Each row of the table is one of 15 antimony-doped crystals. The columns give the substitution energy and distance to the site's neighbours from MACE-MPA-0 calculations. MACE 0.3.16 was used for all of them.

\begin{tabular}{lrrrr}
\hline
crystal & crystal structure & defect & substitution energy (eV) & mean distance to neighbours (Å) \\
\hline
ZnSiN2 & Pna2\_1 & Sb-doped, cell of 32 atoms & 5.17 & 2.00 \\
MgZnSi2O6 & R3 & Sb-doped, cell of 40 atoms & 5.52 & 2.01 \\
ZnGeO3 & R-3 & Sb-doped, cell of 40 atoms & 1.07 & 2.01 \\
Si5GeN8 & I-4 & Sb-doped, cell of 28 atoms & 4.84 & 2.04 \\
Si2N2O & Cmc2\_1 & Sb-doped, cell of 30 atoms & 5.83 & 2.05 \\
HfNbO4 & P-4m2 & Sb-doped, cell of 24 atoms & 1.58 & 2.41 \\
FeS2 & Pnnm & Sb-doped, cell of 24 atoms & 1.67 & 2.43 \\
Si11Sn & P3m1 & Sb-doped, cell of 48 atoms & 0.49 & 2.59 \\
ZnTe & zinc blende & Sb-doped, cell of 32 atoms & 1.25 & 2.62 \\
CdSnP2 & R3m & Sb-doped, cell of 28 atoms & 0.65 & 2.64 \\
Si3Ge5Sn2 & I-4m2 & Sb-doped, cell of 30 atoms & 0.16 & 2.68 \\
Ga2TeS2 & I4\_1md & Sb-doped, cell of 40 atoms & 1.24 & 2.69 \\
V3Ge & Pm-3n & Sb-doped, cell of 32 atoms & 0.94 & 2.76 \\
AuSnBi & P3m1 & Sb-doped, cell of 27 atoms & 0.04 & 2.79 \\
CdAs2 & I4\_122 & Sb-doped, cell of 24 atoms & 0.20 & 2.79 \\
\hline
\end{tabular}

Among the crystals that contain nitrogen, 3 in all, the mean distance to the site's neighbours is 2.03 Å. Among the remaining ones it is 2.54 Å. Crystals with a higher substitution energy mostly have a smaller distance to the site's neighbours. This is a tendency, not a strict rule. Compare Sb-doped FeS2 with Sb-doped ZnGeO3. The substitution energy of Sb-doped FeS2 is higher, 1.67 eV against 1.07 eV. But the distance to the site's neighbours of Sb-doped FeS2 is larger, 2.43 Å against 2.01 Å. Sb-doped Ga2TeS2 and Sb-doped Si11Sn give another counterexample. Here Sb-doped Ga2TeS2 has a higher substitution energy than Sb-doped Si11Sn, at 1.24 eV versus 0.49 eV. But the distance to the site's neighbours of Sb-doped Ga2TeS2 is larger, at 2.69 Å versus 2.59 Å. The defect energies use the pure elements as the source and sink of atoms. The defects themselves are neutral.